Crystals of space group P3m1 and their calculated Poisson's ratio and elastic constant C11

The Poisson's ratio and elastic constant C11 given here for 15 crystals of space group P3m1 were obtained by calculation, with r2SCAN as the method and VASP as the code. The mean atomic mass is taken from the chemical formula and does not depend on the calculations.

| crystal | mean atomic mass (u) | Poisson's ratio | C11 (GPa) |
|---|---|---|---|
| Si5Ge | 36 | 0.2098 | 192.2 |
| Ga3SbAsP | 73 | 0.2385 | 128.0 |
| Ga5InAs6 | 76 | 0.2429 | 132.3 |
| Si5Pb | 58 | 0.2456 | 138.5 |
| Al2GaSbP2 | 51 | 0.2493 | 137.2 |
| Al2GaP3 | 36 | 0.2500 | 172.8 |
| GaAlP2 | 40 | 0.2501 | 168.7 |
| Al2InP3 | 44 | 0.2696 | 151.3 |
| AlIn2AsP2 | 66 | 0.2766 | 126.2 |
| AlBSbN | 43 | 0.3076 | 260.4 |
| MgHg2Te2Se | 127 | 0.3568 | 63.4 |
| Cd2TeSe | 108 | 0.3576 | 65.1 |
| YGaN2 | 47 | 0.3619 | 200.0 |
| Cd2HgTeS2 | 103 | 0.3717 | 76.0 |
| Cd2HgSeS2 | 95 | 0.3744 | 83.3 |

Looking at the elastic constant C11 column, AlBSbN stands at the top with 260.4 GPa, whereas MgHg2Te2Se, at 63.4 GPa, has the lowest elastic constant C11 of the table. Across the table, crystals with a higher mean atomic mass mostly have a lower elastic constant C11, although the link is not strict. Not every pair fits the tendency. The mean atomic mass of YGaN2 (47 u) is higher than that of GaAlP2 (40 u), but the elastic constant C11 of YGaN2, 200.0 GPa, is higher than the 168.7 GPa found for GaAlP2. Likewise, AlBSbN has a higher mean atomic mass than Al2GaP3 (43 u against 36 u), and still the elastic constant C11 of AlBSbN is higher, with 260.4 GPa compared with 172.8 GPa. If the crystals that contain tellurium are taken separately, their 3 values of elastic constant C11 average 68.2 GPa, whereas the others average 157.6 GPa.